The minimum direct gaps of 11 crystals that contain tin were calculated with revPBE in Quantum ESPRESSO 7.5 and are tabulated below. The crystal structures were relaxed beforehand with PBEsol. The mean atomic mass is not a calculated result but follows from the chemical formula.

```
crystal    structure  minimum direct gap (eV)  mean atomic mass (u)
SnSe2          I-42d                      1.1                 92.22
GeSnO4          Pnc2                      1.6                 42.56
Si3Sn           Imm2                      0.3                 50.74
Sn2P2O7       P2_1/c                      3.5                 37.40
TiSnO3          Amm2                      1.9                 42.91
BaAl2SnO6        R32                      0.4                 40.60
SrCaSn2O6     P4/mmm                      1.8                 46.11
HfSnO4          Pnc2                      3.2                 60.20
SnO2           I-42d                      2.5                 50.24
SnS2           I-42d                      1.9                 60.94
Hf2SiSnO8      I-4m2                      3.7                 52.65
```

Hf2SiSnO8 has the largest minimum direct gap in the table, at 3.7 eV, and Si3Sn the smallest, at 0.3 eV. Across the table, minimum direct gap does not follow mean atomic mass in any evident way.